This table holds bulk modulus, elastic constant C44 and elastic constant C33 for 18 crystals of space group R-3m, each obtained from PBEsol calculations run in the unnamed code.

| crystal | bulk modulus (GPa) | C44 (GPa) | C33 (GPa) |
|---|---|---|---|
| IrMo | 332 | 160.64 | 676.9 |
| ZrTa6C7 | 328 | 265.06 | 576.3 |
| TiMo2B6 | 296 | 184.22 | 409.8 |
| YZrN2 | 220 | 170.10 | 414.1 |
| Sc4GaN5 | 215 | 115.99 | 435.0 |
| YSc4N5 | 201 | 152.76 | 415.5 |
| Ta2Al3Pt | 192 | 123.71 | 399.1 |
| CoNi2IrSi8 | 174 | 58.55 | 306.4 |
| Mg2Ni3B | 153 | 64.14 | 286.3 |
| MgZn3C4N8 | 117 | 8.31 | 404.0 |
| Sc2Ni3S2 | 108 | 66.67 | 170.4 |
| MgHgO2 | 103 | 5.23 | 411.5 |
| SrHfP2 | 84 | 71.05 | 149.6 |
| Ni3Sn2Te2 | 80 | 48.01 | 116.5 |
| MgSn3C4N8 | 71 | 20.30 | 192.9 |
| MgSn2Bi2 | 43 | 27.56 | 51.8 |
| Li2HCl | 33 | 22.75 | 65.7 |
| K4CdP2 | 18 | 5.84 | 42.6 |

Crystals with a higher bulk modulus mostly have a higher elastic constant C33 as well. Counterexample: CoNi2IrSi8, bulk modulus 174 GPa, elastic constant C33 306.4 GPa, against MgHgO2, bulk modulus 103 GPa, elastic constant C33 411.5 GPa. The bulk modulus is higher for CoNi2IrSi8, the elastic constant C33 lower. The bulk modulus is highest for IrMo at 332 GPa and lowest for K4CdP2 at 18 GPa. Averaged over the 3 crystals that contain tin, the bulk modulus is 65 GPa. The remaining entries average 172 GPa.